Volume per atom and formation energy for crystals of space group C2/m that contain sulfur

Below are 14 crystals of space group C2/m that contain sulfur with their volume per atom and formation energy. All values are calculated: PET-MAD-S 1.6, run in UPET 0.3.1.

| crystal | volume per atom (Å³) | formation energy (eV/atom) |
|---|---|---|
| Pb8Se5S3 | 28.5 | −0.6891 |
| RbAu3S2 | 28.5 | −0.4119 |
| Pb2SeS | 28.1 | −0.6916 |
| Ge6Te3Se2S | 24.1 | −0.0564 |
| NaAu3S2 | 23.5 | −0.3168 |
| Ca4NbAsS8 | 23.4 | −1.4982 |
| Cd3TeS2 | 22.9 | −0.6002 |
| AuSbS2 | 21.5 | −0.0383 |
| Pb2AsPS6 | 21.3 | −0.1424 |
| Ti2MoSnS8 | 20.7 | −1.0218 |
| Li2LuBiS4 | 20.4 | −1.4915 |
| GaAuS2 | 18.2 | −0.2787 |
| Nb5Se2S2 | 18.0 | −0.9165 |
| KCu3S2 | 17.8 | −0.6035 |

There is no obvious link between the formation energy and the volume per atom in these data.